# Results for crystals that contain oxygen: band gaps

The table lists the band gaps of 16 crystals that contain oxygen, calculated with r2SCAN in GPAW. No calculation is required for the mean atomic mass, which is fixed by the formula. Calculations of this kind do not show whether all of these crystals can be made. Some of them exist only on paper.

```
crystal        structure  mean atomic mass (u)  band gap (eV)
CrWPO             P4/nmm                    71            0.0
Na2TiWO6          P4/mmm                    37            0.0
Hf3WO8             P-4m2                    71            0.0
MgTiAl2O6         P4/mmm                    22            0.6
Al2CuAgO4          P-6m2                    36            1.3
CaMoPb2O6          Fm-3m                    65            2.1
BaSrTi2O6             Cm                    42            2.5
HfIn4Si2GeO14         Cm                    45            3.1
Hf3SnO8            P-4m2                    65            3.3
Y2O3              P2_1/m                    45            3.3
ZrHf2SiO8             Pm                    50            3.4
SnSiO4              Imm2                    35            3.6
Sr2TiSnO6           I4/m                    44            3.6
ScTaO4            I4_1md                    48            3.7
ZrHf2O6           I4/mmm                    60            4.1
Zr2HfSnO8           C222                    51            4.7
```

Within this set of crystals, the mean atomic mass cannot be inferred from the band gap, since no clear connection between the two is present. The 3 crystals that contain tungsten have a mean band gap of 0.0 eV, the remaining ones a mean of 3.0 eV.